The following table contains the lattice parameter a and Fermi velocity of 7 crystals with the fluorite structure. These values were obtained by calculation with optB88-vdW, run in VASP 6.6.1. The mean atomic mass was determined from the chemical formula and not from the calculations.

```
crystal  a (Å)  mean atomic mass (u)  mean Fermi velocity (×10⁵ m/s)
CoSi2    5.371                    38                            7.37
NiSi2    5.465                    38                            7.17
CoGe2    5.676                    68                            5.82
RuSi2    5.703                    52                            5.15
IrSn2    6.444                   143                            7.11
ZrSe2    6.602                    83                            2.55
AuSb2    6.893                   147                           11.15
```

The mean atomic mass and the lattice parameter a generally rose together: a higher mean atomic mass mostly went with a larger lattice parameter a. One exception was CoGe2, whose mean atomic mass of 68 u was higher than the 52 u of RuSi2, while its lattice parameter a, 5.676 Å, was smaller than that of RuSi2, 5.703 Å.